For 12 crystals that contain niobium, the table reports the density and volume per atom. These are calculated values: GPAW was used with r2SCAN throughout. Whether each of these crystals can be made is not something these calculations can show. Some exist only on paper.

| crystal | density (g/cm³) | volume per atom (Å³) |
|---|---|---|
| Nb5VN6 (P-6) | 7.51 | 11.048 |
| TaNbV2Ni12 (Fmm2) | 9.74 | 11.513 |
| Hf2Nb2Mo2C5 (Cm) | 9.76 | 12.292 |
| NbN (wurtzite) | 6.81 | 13.039 |
| NbMoSi4 (Cmme) | 5.94 | 14.041 |
| Ti2TaNbSi4 (Pmmm) | 6.61 | 15.126 |
| TaNbAl6 (P4/mmm) | 5.75 | 15.726 |
| Nb3Al (Pm-3n) | 7.29 | 17.412 |
| Nb2Mo2SeS5 (Pm) | 5.79 | 17.703 |
| NaNbS2 (P6_3/mmc) | 4.18 | 17.869 |
| TiNb (WC type) | 6.54 | 17.882 |
| TiNb (P-3m1) | 6.53 | 17.909 |

There is a tendency, with some exceptions, for the density to be lower in crystals where the volume per atom is larger. Not every pair follows the trend. TiNb (WC type), whose volume per atom is larger than that of TaNbAl6 (17.882 Å³ versus 15.726 Å³), has a density of 6.54 g/cm³, which is higher than the 5.75 g/cm³ found for TaNbAl6. TiNb (WC type) is denser than TaNbAl6 even though its volume per atom is larger. The reason is that its atoms are heavier on average, 70.4 u against 54.5 u. TiNb (P-3m1) has the largest volume per atom in this set, 17.909 Å³, while Nb5VN6 has the smallest, 11.048 Å³. NaNbS2 and TiNb (WC type) have nearly the same volume per atom (17.869 Å³ and 17.882 Å³), but clearly different values of the density: 4.18 g/cm³ and 6.54 g/cm³. For the 3 crystals in the table that contain titanium, the volume per atom averages 16.972 Å³, while the remaining crystals average 14.516 Å³.